Change in volume per atom and substitution energy of point defects in crystals that contain sulfur

Listed are 9 point defects in crystals that contain sulfur with their change in volume per atom and substitution energy, as calculated with rev-vdW-DF2 in VASP.

| crystal | crystal structure | defect | change in volume (%) | substitution energy (eV) |
|---|---|---|---|---|
| BiSI | Pnma | Cl-doped, cell of 24 atoms | -1.6 | -0.390 |
| W2TeS3 | P3m1 | P-doped, cell of 24 atoms | -0.8 | 1.514 |
| NbWMo2S8 | Pmm2 | Sb-doped, cell of 24 atoms | 4.4 | 4.666 |
| TaSnSeS3 | Pm | Ga-doped, cell of 24 atoms | -1.8 | -0.170 |
| WS2 | P6_3/mmc | C-doped, cell of 24 atoms | -0.5 | 3.796 |
| NbSnS4 | P3m1 | V-doped, cell of 24 atoms | -0.2 | 0.655 |
| TaMoTe2S2 | P-6m2 | Sb-doped, cell of 24 atoms | 5.8 | 3.254 |
| NbWTeS3 | P3m1 | I-doped, +0.8% biaxial strain in the (0001) plane, cell of 24 atoms | -0.4 | 0.116 |
| TiMoS4 | P-6m2 | Re-doped, cell of 24 atoms | -1.3 | 1.359 |

The highest substitution energy, 4.666 eV, belongs to Sb-doped NbWMo2S8, the lowest, -0.390 eV, to Cl-doped BiSI. Change in volume per atom and substitution energy tend to rise together, a larger change in volume per atom mostly going with a higher substitution energy. V-doped NbSnS4 departs from this: its change in volume per atom is larger than that of P-doped W2TeS3 (-0.2 % against -0.8 %), yet its substitution energy is lower (0.655 eV against 1.514 eV). I-doped NbWTeS3 and Re-doped TiMoS4 also depart from the tendency: I-doped NbWTeS3 has the larger change in volume per atom (-0.4 % against -1.3 %), yet its substitution energy is lower (0.116 eV against 1.359 eV). The mean substitution energy is 3.093 eV for the 3 crystals that contain molybdenum and 0.920 eV for the remainder. The defects are neutral, and their energies refer to atoms exchanged with the pure elements.